This table collects calculated mean nearest-neighbour distance and surface energy for 6 films that contain chlorine. The calculations were carried out in UPET with PET-OMAD-S.

```
crystal            crystal structure    film  mean nearest-neighbour distance (Å)  surface energy (J/m²)
Na4TlBrCl4(11-20)               R-3m   4.1 Å                               2.6758                   0.22
Na2Ag3Cl5(010)                  C2/m   7.9 Å                               2.5695                   0.28
RbGeCl3(100)                  P2_1/m  21.9 Å                               2.5182                   0.11
NaLiCl2(11-20)                  R-3m   7.5 Å                               2.4449                   0.30
Ga2AsCl(100)                  Pmn2_1   6.0 Å                               2.3309                   0.30
BaCSNCl(010)                  P2_1/m   7.0 Å                               1.9574                   0.30
```

Of the crystals in the table, Na4TlBrCl4(11-20) has the largest mean nearest-neighbour distance (2.6758 Å) and BaCSNCl(010) has the smallest mean nearest-neighbour distance (1.9574 Å). Broadly speaking, the mean nearest-neighbour distance falls as the surface energy rises, though there are some exceptions. One exception concerns Na4TlBrCl4(11-20) and RbGeCl3(100). The surface energy is higher for Na4TlBrCl4(11-20) (0.22 J/m²) than for RbGeCl3(100) (0.11 J/m²), while the mean nearest-neighbour distance of Na4TlBrCl4(11-20), at 2.6758 Å, is larger than that of RbGeCl3(100), at 2.5182 Å.